The table below lists the effective hole mass and band gap of 6 crystals with the half-Heusler structure, calculated with WC in Elk 10.4.9. Structural relaxation was carried out separately, using PBEsol, before the properties were calculated.

| crystal | hole mass (mₑ) | band gap (eV) |
|---|---|---|
| TiPtGe | 0.6 | 0.89 |
| TiNiSi | 1.1 | 0.79 |
| HfNiSi | 0.7 | 0.73 |
| TiPdGe | 0.8 | 0.70 |
| HfNiGe | 0.5 | 0.61 |
| TiNiGe | 0.9 | 0.67 |

Within this set, knowing the band gap of a crystal says little about its effective hole mass.